# Band gaps of crystals of four elements

The table lists the band gaps of 13 crystals of four elements, calculated with HSE06 in VASP. All structures had been relaxed with PBE+D3(BJ) first. The column of mean atomic mass is taken from the formula alone.

| crystal | mean atomic mass (u) | band gap (eV) |
|---|---|---|
| InBiPCl (R3m) | 97.6 | 0.00 |
| Bi4Sb4TeSe11 (Pm) | 116.0 | 0.30 |
| BiSb3Te2Se4 (Pm) | 114.5 | 0.58 |
| InBi2SbSe6 (R3m) | 112.8 | 0.60 |
| BiSbTeSe2 (P2/m) | 123.3 | 0.66 |
| GeSn3Se6S2 (P-3m1) | 80.6 | 0.67 |
| BiAsTeSe2 (R3m) | 113.9 | 0.76 |
| GaIn3TeSe3 (P3m1) | 97.3 | 0.79 |
| PtSnSe2S2 (P2/m) | 89.3 | 0.82 |
| ZrHf3Se3S5 (Pm) | 85.3 | 1.13 |
| W3MoSe2S6 (Cm) | 83.1 | 1.41 |
| NbSeSBr2 (Cm) | 72.7 | 2.00 |
| PrBiSe2Cl2 (P4mm) | 96.5 | 2.32 |

Where the band gap is larger, the mean atomic mass tends to be lower. Compare BiSbTeSe2 and InBiPCl: the band gap is 0.66 eV against 0.00 eV, so larger for BiSbTeSe2, but the mean atomic mass of BiSbTeSe2, 123.3 u, is higher than the 97.6 u of InBiPCl. BiSbTeSe2 and GeSn3Se6S2 almost match in band gap (0.66 eV against 0.67 eV). Their mean atomic masses, 123.3 u and 80.6 u, do not. PrBiSe2Cl2 has the largest band gap in the table, 2.32 eV, and InBiPCl the smallest, 0.00 eV. Mean band gap: 0.46 eV for the 3 crystals that contain indium, 1.06 eV for the rest.